**Computed band gaps of crystals of space group P3m1 that contain sulfur**

We calculate the band gaps of 10 crystals of space group P3m1 that contain sulfur with G0W0@PBE, using ABINIT, and collect the results below. A prior PBE relaxation fixes the structures used here. The calculations do not produce the mean atomic mass. The formula determines it.

```
crystal,band gap (eV),mean atomic mass (u)
ZnBeS2,4.4,34.6
Mg2SeS,4.2,39.9
Mg3Se2S,3.9,43.8
LaYS3,3.3,64.8
ZnBeCdS3,2.8,47.2
CaZnCdS3,2.5,52.3
LaBiS3,2.2,88.8
BeCd2SeS2,1.6,62.8
Cd3SeS2,1.3,80.1
Zn3TeSeS,0.8,72.5
```

At 4.4 eV, the band gap of ZnBeS2 is the largest in the set. Zn3TeSeS has the smallest, 0.8 eV. The band gap and the mean atomic mass mostly move in opposite directions across the table. The trend fails for LaYS3 against CaZnCdS3: LaYS3 leads in band gap (3.3 eV against 2.5 eV), but its mean atomic mass is higher (64.8 u against 52.3 u).